Computed bulk modulus, density of states near the Fermi level, Debye temperature and Poisson's ratio in crystals that contain tellurium

For 7 crystals that contain tellurium, the bulk modulus, density of states near the Fermi level, Debye temperature and Poisson's ratio were calculated with LDA, using CP2K. The values are collected below.

```
crystal      structure  bulk modulus (GPa)  DOS within 0.2 eV of the Fermi level (states/eV per atom)  elastic Debye temperature (K)  Poisson's ratio
MnTe         rock salt                56.5                                                        0.6                            275           0.2270
MnTe         NiAs type                51.8                                                        0.3                            247           0.2547
Cd2TeS            R-3m                72.0                                                        0.3                            239           0.3228
ZnSnTeSe        P4/mmm                61.9                                                        0.3                            236           0.3011
HgGeTeSe        P4/mmm                67.6                                                        0.3                            216           0.3130
GeBi2Te2Se2       R-3m                54.1                                                        0.4                            183           0.3250
ZnPb2Te2S        P-3m1                59.8                                                        0.1                            181           0.3424
```

Of the crystals in the table, ZnPb2Te2S has the highest Poisson's ratio, 0.3424, and MnTe (rock salt) the lowest, 0.2270. Sorting by Poisson's ratio roughly sorts by Debye temperature as well, but in the opposite direction. Compare Cd2TeS and ZnSnTeSe: the Poisson's ratio is 0.3228 for Cd2TeS and 0.3011 for ZnSnTeSe, while the Debye temperature is 239 K and 236 K. So here the higher Poisson's ratio goes with the higher Debye temperature. With a Poisson's ratio of 0.3228 for Cd2TeS and 0.3250 for GeBi2Te2Se2, the two are close in Poisson's ratio. Their Debye temperatures, 239 K and 183 K, are not.